## Crystals of space group Cm: band gaps

Here are the calculated band gaps of 9 crystals of space group Cm. Method: PBEsol, run in PySCF 2.15.1. Mean atomic masses come from the formulas, not from the calculations.

| crystal | mean atomic mass (u) | band gap (eV) |
|---|---|---|
| MnCdTe2 | 106 | 1.0 |
| Cd2TeS | 96 | 0.7 |
| MnHgTe2 | 128 | 0.3 |
| Al3Ga2BSb6 | 80 | 0.6 |
| In8Ag6BiSb | 119 | 0.0 |
| MnZnTe2 | 94 | 0.9 |
| SiGe | 50 | 0.4 |
| NbAsP | 66 | 0.0 |
| AlSbP2 | 53 | 0.0 |

The band gap and the mean atomic mass show no clear relation in this table.

With PBEsol, band gaps usually come out smaller than measured.